### Computed work function and density of states near the Fermi level for films with (11-20) faces

The following table holds work function and density of states near the Fermi level of 7 films with (11-20) faces, as computed with r2SCAN in VASP 6.6.1. Before these calculations, another method, PBE, relaxes the crystal structures.

| crystal | crystal structure | film | work function (eV) | DOS within 0.2 eV of the Fermi level (states/eV per atom) |
|---|---|---|---|---|
| Ti(11-20) | P6/mmm | 9.1 Å | 4.47 | 1.5 |
| RhRu(11-20) | R-3m | 6.7 Å | 4.34 | 1.5 |
| TaNbN2(11-20) | P-6m2 | 4.4 Å | 4.10 | 0.9 |
| Mg2Sb3(11-20) | P-3m1 | 4.8 Å | 4.64 | 0.6 |
| ZrTi3N4(11-20) | R-3m | 6.1 Å | 3.01 | 0.5 |
| ZrHfN2(11-20) | P-6m2 | 9.5 Å | 3.95 | 0.5 |
| Ca2N(11-20) | R-3m | 9.0 Å | 2.27 | 0.3 |

The density of states near the Fermi level and the work function tend to rise together here: a higher density of states near the Fermi level usually comes with a larger work function. Compare RhRu(11-20) with Mg2Sb3(11-20): the density of states near the Fermi level of RhRu(11-20) is higher (1.5 states/eV per atom against 0.6 states/eV per atom), and still its work function is smaller, at 4.34 eV against 4.64 eV. Mean density of states near the Fermi level: 0.6 states/eV per atom for the 4 crystals that contain nitrogen, 1.2 states/eV per atom for all others.